This table contains calculated Fermi velocity and density of states near the Fermi level for 13 crystals of two elements. Method: LDA (VWN). Program: FLEUR. Lattice parameters and atomic positions come from an earlier relaxation with PBEsol. The mean atomic mass is not a calculated result. It follows from the chemical formula.

```
crystal    structure  mean Fermi velocity (×10⁵ m/s)  mean atomic mass (u)  DOS within 0.2 eV of the Fermi level (states/eV per atom)
NiPt         WC type                            2.42                 126.9                                                        1.7
LuY          WC type                            2.83                 131.9                                                        1.8
TiCu         WC type                            2.89                  55.7                                                        1.1
NbP          WC type                            3.16                  61.9                                                        0.3
LuMg       CsCl type                            3.65                  99.6                                                        1.2
NiO        rock salt                            4.18                  37.3                                                        0.9
AlW2            Fmmm                            5.61                 131.6                                                        0.5
BiP      zinc blende                            5.66                 120.0                                                        0.5
LaSe       rock salt                            6.60                 108.9                                                        0.6
PtBi2         I4/mmm                            7.46                 204.3                                                        0.4
Mg3Ni     Cu3Au type                            7.50                  32.9                                                        0.4
PtSi     zinc blende                            9.57                 111.6                                                        0.4
TlHg       CsCl type                           11.51                 202.5                                                        0.5
```

Crystals with a higher Fermi velocity tend to have a lower density of states near the Fermi level. Against the trend, LaSe, although its Fermi velocity (6.60 ×10⁵ m/s) is higher than that of NbP (3.16 ×10⁵ m/s), has a density of states near the Fermi level of 0.6 states/eV per atom, which is higher than the 0.3 states/eV per atom of NbP.